## A table of films that contain cadmium with their surface energy, band gap and work function

In this exercise we examine 11 films that contain cadmium. The table reports their surface energy, band gap and work function, each calculated with PBE as implemented in VASP.

| crystal | crystal structure | film | surface energy (J/m²) | band gap (eV) | work function (eV) |
|---|---|---|---|---|---|
| Mg5Cd(010) | C2/m | 4.8 Å | 0.75 | 0.000 | 3.49 |
| Hf4CdPd(100) | C2/m | 11.8 Å | 2.66 | 0.000 | 3.94 |
| Sc3Cd(0001) | P6_3/mmc | 15.6 Å | 1.17 | 0.000 | 3.67 |
| CdPbTe2(100) | Pmn2_1 | 6.8 Å | 0.36 | 0.000 | 4.78 |
| La2CdSi(010) | Amm2 | 4.5 Å | 0.84 | 0.000 | 2.83 |
| CdAu3(111) | Cu3Au type | 9.7 Å | 0.62 | 0.000 | 4.83 |
| Ca2CdPd(010) | Amm2 | 6.2 Å | 0.62 | 0.000 | 3.10 |
| HfCdAu2Sn2(11-20) | R3m | 4.6 Å | 0.85 | 0.000 | 4.24 |
| Li2MgCd(110) | Heusler | 11.8 Å | 0.65 | 0.000 | 3.67 |
| Al2Cd(100) | I4/mmm | 7.6 Å | 0.67 | 0.000 | 4.02 |
| Al5Cd(001) | P2/m | 14.4 Å | 0.79 | 0.000 | 4.04 |

No consistent connection between the surface energy and the work function can be discerned in these data. The surface energy hardly distinguishes La2CdSi(010) (0.84 J/m²) from HfCdAu2Sn2(11-20) (0.85 J/m²). The work function, however, does: 2.83 eV for La2CdSi(010), 4.24 eV for HfCdAu2Sn2(11-20). The highest surface energy in the table belongs to Hf4CdPd(100) (2.66 J/m²), the lowest to CdPbTe2(100) (0.36 J/m²).